# Interlayer binding energy, minimum direct gap and layer spacing of sheets that contain selenium

For 9 sheets that contain selenium, interlayer binding energy, minimum direct gap and layer spacing were calculated with PBE+D3(BJ) in VASP, and the table gives the results.

| crystal | form | binding energy of the two layers (J/m²) | minimum direct gap (eV) | layer spacing (Å) |
|---|---|---|---|---|
| InBiTe2Se | turned 180°, Te over Se | 0.39 | 0.57 | 9.9065 |
| SbAsTeSe2 | turned 180°, Se over Te | 0.41 | 0.53 | 9.5772 |
| ZnSnSe2 | parallel, Se over Zn | 0.31 | 0.89 | 7.8716 |
| MoSe2 | turned 180°, Se over Se | 0.36 | 1.56 | 6.9771 |
| WTeSe | parallel, Te over a hollow | 0.58 | 1.00 | 6.6280 |
| WSe2 | parallel, Se over W | 0.55 | 1.60 | 6.4068 |
| PtSe2 | turned 180°, Se over Se | 0.28 | 1.05 | 6.2437 |
| MoSeS | parallel, S over Mo | 0.53 | 1.14 | 6.1655 |
| ZrSeS | parallel, Se over Zr | 0.35 | 1.15 | 6.0660 |

Interlayer binding energy ranges from 0.28 J/m² for PtSe2 to 0.58 J/m² for WTeSe. Interlayer binding energy and minimum direct gap show no clear relation in this table.